## Minimum optical phonon frequency, transverse speed of sound and longitudinal speed of sound of crystals of space group P2/m that contain molybdenum

For 9 crystals of space group P2/m that contain molybdenum, the table gives the minimum optical phonon frequency, transverse speed of sound and longitudinal speed of sound that PET-OMAD-S calculations in UPET yield.

| crystal | min. optical phonon at Γ (cm⁻¹) | transverse speed of sound (km/s) | longitudinal speed of sound (km/s) |
|---|---|---|---|
| NbMo3 | 175 | 2.83 | 5.84 |
| NbVMo2 | 175 | 2.53 | 5.59 |
| TiNbMo2 | 156 | 2.37 | 5.36 |
| NbWMo2 | 152 | 2.67 | 5.41 |
| TaWMo2 | 135 | 2.48 | 5.04 |
| TiNbMo4 | 129 | 2.78 | 5.77 |
| TiMo7 | 113 | 2.91 | 5.97 |
| WMo3N4 | −159 | 4.27 | 7.48 |
| TiMo2N3 | −255 | 3.05 | 7.01 |

Splitting the table, we find a mean minimum optical phonon frequency of 157 cm⁻¹ for the 5 crystals that contain niobium and of −42 cm⁻¹ for all others. The transverse speed of sound and the minimum optical phonon frequency tend to move in opposite directions: a higher transverse speed of sound usually comes with a lower minimum optical phonon frequency. Compare NbMo3 with TaWMo2: the transverse speed of sound is 2.83 km/s for NbMo3 and 2.48 km/s for TaWMo2, while the minimum optical phonon frequency is 175 cm⁻¹ and 135 cm⁻¹. So the crystal with the higher transverse speed of sound here has the higher minimum optical phonon frequency.

We write imaginary phonon frequencies as negative values in the table. When one appears, the structure is not stable in the form shown.